MACE calculations with MACE-MPA-0 gave the substitution energy and distance to the site's neighbours of the 16 point defects in crystals that contain arsenic set out in the table.

| crystal | crystal structure | defect | substitution energy (eV) | mean distance to neighbours (Å) |
|---|---|---|---|---|
| Ga2In6As7P | Pm | Mg-doped, cell of 32 atoms | -0.306 | 2.6130 |
| Al4SbAs2P | Pmm2 | S-doped, cell of 32 atoms | -0.203 | 2.4836 |
| BeCdGe2As4 | I-4 | In-doped, cell of 40 atoms | 0.070 | 2.6410 |
| Ga3InAs3P | Pm | Te-doped, cell of 32 atoms | 0.129 | 2.7813 |
| GaInAs2 | R3m | Cd-doped, cell of 28 atoms | 0.164 | 2.6869 |
| CrNiAs | P-62m | Ga-doped, cell of 27 atoms | 0.285 | 2.4517 |
| In3SbAs2 | I-4m2 | Ge-doped, cell of 30 atoms | 0.417 | 2.6466 |
| GaIn2Sb2As | P3m1 | Sn-doped, cell of 24 atoms | 0.421 | 2.7491 |
| Al2AsP | R3m | Zn-doped, +4.5% biaxial strain in the (0001) plane, cell of 28 atoms | 0.615 | 2.5170 |
| Cu3AsS4 | I-42m | Bi-doped, cell of 32 atoms | 0.886 | 2.7235 |
| Al3Ga4As7 | R3m | Cd-doped, cell of 42 atoms | 1.167 | 2.6443 |
| In2AsN | R3m | C-doped, −2% biaxial strain in the (0001) plane, cell of 28 atoms | 1.340 | 2.2478 |
| AlGaInAs3 | Cm | Ge-doped, cell of 24 atoms | 1.353 | 2.5602 |
| RbSr3AsSe2 | P4/mmm | Sn-doped, cell of 28 atoms | 1.595 | 3.3690 |
| Al4As3P | Pmm2 | Ge-doped, −2.4% biaxial strain in the (001) plane, cell of 32 atoms | 1.939 | 2.4705 |
| NaLiAsPN4 | I-4 | C-doped, cell of 32 atoms | 2.791 | 1.7984 |

- The substitution energy is highest for C-doped NaLiAsPN4 (2.791 eV) and lowest for Mg-doped Ga2In6As7P (-0.306 eV).
- In this table there is no clear relation between distance to the site's neighbours and substitution energy.
- With a distance to the site's neighbours of 2.6130 Å, Mg-doped Ga2In6As7P is very near Cd-doped Al3Ga4As7 at 2.6443 Å. The substitution energy is another matter: -0.306 eV against 1.167 eV.

The defects are neutral, and their energies are for atoms exchanged with the pure elements.